# Mean nearest-neighbour distance and Fermi velocity in a set of crystals that contain molybdenum

The mean nearest-neighbour distance and Fermi velocity shown here for 10 crystals that contain molybdenum were obtained by calculation, with LAK as the method and VASP as the program. The mean atomic mass in the table is taken from the formula rather than from the calculations.

```
crystal  structure  mean nearest-neighbour distance (Å)  mean Fermi velocity (×10⁵ m/s)  mean atomic mass (u)
TaW2Mo      P4/mmm                                 2.80                             7.7                161.15
PtMo          Pmma                                 2.76                             4.4                145.52
WMo3          Immm                                 2.77                             7.2                117.92
NbWMo2     Heusler                                 2.80                             7.3                117.16
NbMo3         Immm                                 2.78                             7.2                 95.19
AlMo3        Fm-3m                                 2.75                             4.2                 78.71
TaMoN2       P-3m1                                 2.22                             6.0                 76.23
MnAlMo        I4mm                                 2.54                             3.5                 59.29
ZrMoCN         R3m                                 2.23                             4.7                 53.30
VMoC2        P-3m1                                 2.15                             2.9                 42.73
```

The highest Fermi velocity in the table belongs to TaW2Mo, at 7.7 ×10⁵ m/s, and the lowest to VMoC2, at 2.9 ×10⁵ m/s. If we compare the mean nearest-neighbour distance with the Fermi velocity, we find that the two rise together for the most part. One exception is AlMo3 compared with TaMoN2. Although the mean nearest-neighbour distance of AlMo3 is larger, at 2.75 Å against 2.22 Å, its Fermi velocity of 4.2 ×10⁵ m/s is lower than the 6.0 ×10⁵ m/s of TaMoN2. Compare PtMo with NbMo3. The mean nearest-neighbour distance is almost equal (2.76 Å against 2.78 Å), while the Fermi velocity is 4.4 ×10⁵ m/s for the one and 7.2 ×10⁵ m/s for the other. Grouping by whether they contain tungsten, we find a mean Fermi velocity of 7.4 ×10⁵ m/s for the 3 that do and 4.7 ×10⁵ m/s for those that do not.